## Calculated density of states near the Fermi level, elastic constant C44 and bulk modulus of crystals that contain mercury

This table contains calculated density of states near the Fermi level, elastic constant C44 and bulk modulus for 10 crystals that contain mercury. Method: PBE. Program: unnamed code.

| crystal | structure | DOS within 0.2 eV of the Fermi level (states/eV per atom) | C44 (GPa) | bulk modulus (GPa) |
|---|---|---|---|---|
| Y3ScHg4 | Im-3m | 1.10 | 37.5 | 67.31 |
| YHg | CsCl type | 1.07 | 35.3 | 65.40 |
| Ni3HgC | Pm-3m | 0.81 | 45.9 | 190.12 |
| SrHg | CsCl type | 0.69 | 17.7 | 28.24 |
| GdCdHgPt | F-43m | 0.60 | 19.4 | 83.00 |
| NaSc2HgTe4 | P4/mmm | 0.33 | 14.7 | 49.21 |
| CdHgS2 | P4/mmm | 0.26 | 27.0 | 69.46 |
| Ba2MnHgS4 | P4/mmm | 0.24 | 3.2 | 22.76 |
| MgHgS2 | P4/mmm | 0.22 | 30.4 | 71.38 |
| Hg2PbSe2S | P-3m1 | 0.17 | 15.2 | 55.39 |

- The bulk modulus is highest for Ni3HgC (190.12 GPa) and lowest for Ba2MnHgS4 (22.76 GPa).
- Where the elastic constant C44 is higher, the bulk modulus is mostly higher as well.
- The tendency does not hold in every case. Compare Y3ScHg4 and GdCdHgPt: the former has the higher elastic constant C44 (37.5 GPa against 19.4 GPa), but its bulk modulus is lower (67.31 GPa against 83.00 GPa).